The table covers 8 crystals of four elements. Its columns give the effective electron mass, effective hole mass and band gap, computed with optB88-vdW in SIESTA 5.4.2. The mean atomic mass is not a calculated result. It follows directly from the formula.

```
crystal       structure  mean atomic mass (u)  electron mass (mₑ)  hole mass (mₑ)  band gap (eV)
HfTl2As2S6          P-3                  84.5                1.01             0.6            1.5
Sn2Pb4Bi2O13       Imm2                  80.6                0.83             1.8            0.7
La2MgP2Te         P-6m2                  81.9                0.78             0.5            1.3
La2CdP2Te         P-6m2                  96.6                0.61             0.5            1.1
NaLiAl2O4        C222_1                  18.5                0.45             2.7            4.1
NaLiSi4N6            Cm                  18.9                0.44             2.6            4.6
GaBiTeSe2            Cm                 112.8                0.32             0.3            0.4
Zn2Cd3HgS6         P3m1                  71.7                0.11             0.3            0.7
```

The band gap ranges from 0.4 eV for GaBiTeSe2 to 4.6 eV for NaLiSi4N6. Here band gap and effective hole mass mostly rise together. A larger band gap usually comes with a larger effective hole mass. La2MgP2Te is an exception. Its band gap is larger than that of Sn2Pb4Bi2O13 (1.3 eV against 0.7 eV). Yet its effective hole mass is smaller: 0.5 mₑ against 1.8 mₑ.